The table lists the maximum gap near the Fermi level and defect formation energy of 13 point defects in crystals that contain phosphorus, calculated with LDA in VASP 6.6.1.

```
crystal      crystal structure                                                                       defect  max. gap near the Fermi level (eV)  defect formation energy (eV)
GaInP2                    P3m1                                            In interstitial, cell of 33 atoms                               0.541                           2.7
GaInAsP                    R3m  Ga interstitial, +1.5% biaxial strain in the (0001) plane, cell of 29 atoms                               0.347                           2.1
Al3Ga3Sb5P                P3m1                                   Al vacancy (site 1 of 3), cell of 35 atoms                               0.481                           3.1
GaP                       R-3m                                            Ga interstitial, cell of 29 atoms                               0.462                           2.7
Ga2In3As2P3               Imm2                                   In vacancy (site 2 of 3), cell of 29 atoms                               0.311                           3.4
Ga2BP3                      Cc                             B-on-Ga antisite (site 1 of 2), cell of 36 atoms                               0.938                           0.9
Al2AsP                     R3m                                                  P vacancy, cell of 51 atoms                               0.889                           4.1
InP                zinc blende                                                  P vacancy, cell of 31 atoms                               0.722                           2.8
BP                    wurtzite                                            B-on-P antisite, cell of 36 atoms                               0.527                           2.3
Al4AsP3                   Amm2  P-on-As antisite, −1.2% biaxial strain in the (001) plane, cell of 32 atoms                               1.142                          −0.4
Ga2AsP                   P-4m2                                             P interstitial, cell of 33 atoms                               0.558                           3.2
Al2InP3                  I-4m2                                            Al interstitial, cell of 31 atoms                               1.139                           3.4
NaSnP                   P6_3mc                                             P interstitial, cell of 25 atoms                               0.291                           1.4
```

At the extremes of maximum gap near the Fermi level lie the P-on-As antisite in Al4AsP3, with 1.142 eV, and the P interstitial in NaSnP, with 0.291 eV. The maximum gap near the Fermi level and the defect formation energy show no clear relation in this table. The defects considered carry no charge. Their energies are given for atoms exchanged with the pure elements.